Computed density of states near the Fermi level and net spin moment per atom for films that contain manganese

Listed here are density of states near the Fermi level and net spin moment per atom for 9 films that contain manganese. The values were obtained from calculations with r2SCAN in the unnamed code. The crystal structures had been relaxed beforehand with PBEsol.

```
crystal        crystal structure    film  DOS within 0.2 eV of the Fermi level (states/eV per atom)  net moment per atom (μB)
MnPt3(111)            Cu3Au type   6.7 Å                                                       0.81                       1.2
MnBe3(111)            Cu3Au type   9.3 Å                                                       0.42                       0.4
Mn2IrGe(110)               F-43m   4.1 Å                                                       0.66                       2.1
MnP(100)                    Pnma  10.3 Å                                                       0.49                       1.1
MnFePdSi(110)              F-43m   8.2 Å                                                       0.56                       1.4
MnCo2Si(110)             Heusler   3.9 Å                                                       0.71                       1.5
MnCoTeC(100)              Pmn2_1   8.8 Å                                                       0.42                       0.6
Mn3Sn(0001)             P6_3/mmc   8.5 Å                                                       0.91                       2.4
HfMnGe(10-10)              P-62m  17.0 Å                                                       0.48                       0.9
```

In general, the net spin moment per atom is larger where the density of states near the Fermi level is higher. One exception is given by MnPt3(111) and Mn2IrGe(110), with values of density of states near the Fermi level of 0.81 states/eV per atom and 0.66 states/eV per atom and values of net spin moment per atom of 1.2 μB and 2.1 μB. Here the crystal with the higher density of states near the Fermi level, MnPt3(111), has the smaller net spin moment per atom. The net spin moment per atom ranges from 0.4 μB for MnBe3(111) to 2.4 μB for Mn3Sn(0001).